The table below lists the band gaps I have calculated so far for 7 crystals that contain oxygen, using WC in Elk. The crystal structures used here had already been relaxed with r2SCAN before I ran these calculations. Mean atomic masses follow from the formulas alone. They are not output of the calculations.

| crystal | structure | band gap (eV) | mean atomic mass (u) |
|---|---|---|---|
| SiO2 | rutile | 5.508 | 20.03 |
| TiO2 | P4_2/nmc | 2.490 | 26.62 |
| GeO2 | rutile | 1.709 | 34.88 |
| SnO2 | rutile | 0.913 | 50.24 |
| SrCd3O4 | Pm-3m | 0.000 | 61.11 |
| Ba2HfRuO6 | P4/mmm | 0.000 | 65.02 |
| Ag2O | Pn-3m | 0.000 | 77.25 |

Broadly, a crystal with a higher mean atomic mass has a smaller band gap in these results.